**Table: formation energy, density and mean nearest-neighbour distance of crystals of three elements**

We look at 11 crystals of three elements. Their formation energy, density and mean nearest-neighbour distance were calculated with PBEsol. The code was VASP. The mean atomic mass does not depend on the method. It follows from the formula.

```
crystal      structure  formation energy (eV/atom)  density (g/cm³)  mean nearest-neighbour distance (Å)  mean atomic mass (u)
TaNbSb4           P2/m                       -0.26              9.5                               2.8398                126.82
IrMoSi    half-Heusler                       -0.29             10.7                               2.5138                105.42
InSbS2            R-3m                       -0.29              5.3                               2.8272                 75.17
NiIr3Si8          Pmmm                       -0.55              8.1                               2.3930                 71.67
TaSbS5            P2/m                       -0.22              4.8                               2.4291                 66.14
LaInO3            R-3c                       -2.57              7.2                               2.1843                 60.35
NaZn2Ge2        I4/mmm                       -0.09              5.3                               2.6383                 59.80
MgHfN2           I-42d                       -1.40              6.9                               2.0644                 57.70
AlBiO3             R32                       -1.98              7.8                               2.0168                 56.79
Si8PbC             R3m                        0.36              3.8                               2.2459                 44.39
ZnAgH2          P4/mmm                        0.48              6.7                               1.8943                 43.82
```

TaNbSb4 has the largest mean nearest-neighbour distance, at 2.8398 Å. ZnAgH2 has the smallest, at 1.8943 Å. Compare mean atomic mass and mean nearest-neighbour distance. In most cases, the crystal with the higher mean atomic mass also has the larger mean nearest-neighbour distance. NiIr3Si8 and NaZn2Ge2 are one exception. The mean atomic mass of NiIr3Si8 is higher (71.67 u against 59.80 u). But its mean nearest-neighbour distance is smaller (2.3930 Å against 2.6383 Å). Compare LaInO3 and NaZn2Ge2. The mean atomic mass is almost equal (60.35 u, 59.80 u). The mean nearest-neighbour distance is not (2.1843 Å, 2.6383 Å).